Survey of ionisation energy and band gap across films that contain phosphorus

For 10 films that contain phosphorus, the ionisation energy and band gap were calculated with LDA using GPAW, and the results are collected in the table below. Note on method: the structures were relaxed with r2SCAN ahead of, and independently of, the calculations reported here.

| crystal | crystal structure | film | ionisation energy (eV) | band gap (eV) |
|---|---|---|---|---|
| BPS4(100) | I-4 | 10.6 Å | 5.313 | 2.1 |
| Ca2PI(11-20) | R-3m | 12.9 Å | 4.086 | 1.4 |
| AlGaInP3(010) | Cm | 7.9 Å | 5.651 | 1.3 |
| GaInP2(11-20) | R3m | 10.0 Å | 5.433 | 1.0 |
| Ga3Sb2P(100) | Imm2 | 8.3 Å | 5.003 | 0.8 |
| GaBP2(11-20) | R3m | 7.1 Å | 5.583 | 0.7 |
| Cd2PCl(11-20) | P3m1 | 8.6 Å | 5.537 | 0.7 |
| BP(10-10) | wurtzite | 8.3 Å | 5.343 | 0.7 |
| OsP2(010) | Pnnm | 17.7 Å | 5.659 | 0.6 |
| AlGa2P3(100) | C2 | 5.8 Å | 5.679 | 0.5 |

Of the crystals listed, AlGa2P3(100) has the highest ionisation energy, at 5.679 eV, and Ca2PI(11-20) the lowest ionisation energy, at 4.086 eV. As a rule, though not without exceptions, the crystals with a higher ionisation energy are those with a smaller band gap. AlGaInP3(010) and BP(10-10) illustrate an exception: the ionisation energy of AlGaInP3(010) (5.651 eV) is higher than that of BP(10-10) (5.343 eV), but the band gap of AlGaInP3(010) (1.3 eV) is larger than that of BP(10-10) (0.7 eV). A near match in ionisation energy, 5.313 eV for BPS4(100) and 5.343 eV for BP(10-10), does not carry over to the band gap, which is 2.1 eV and 0.7 eV respectively.